**Results for crystals of space group Cmmm: volume per atom and maximum atomic spin moment**

In VASP 6.6.1, we ran PBEsol calculations on 8 crystals of space group Cmmm. The table holds the resulting volume per atom and maximum atomic spin moment.

| crystal | volume per atom (Å³) | max. spin moment of an atom (μB) |
|---|---|---|
| Hf3VN4 | 10.75 | 1.042 |
| Fe3Ni | 10.86 | 2.347 |
| Fe3Co | 10.94 | 2.405 |
| AlFe2Bi3O9 | 10.96 | 2.631 |
| ZnCuF4 | 11.40 | 0.728 |
| Al5CoNi4 | 11.64 | 0.236 |
| Fe2NiPt | 12.21 | 2.671 |
| Ag3Ru | 15.87 | 0.697 |

If you sort the crystals by maximum atomic spin moment, the volume per atom column shows no clear pattern. Of all crystals in the table, Fe2NiPt has the largest maximum atomic spin moment (2.671 μB), and Al5CoNi4 has the smallest maximum atomic spin moment (0.236 μB).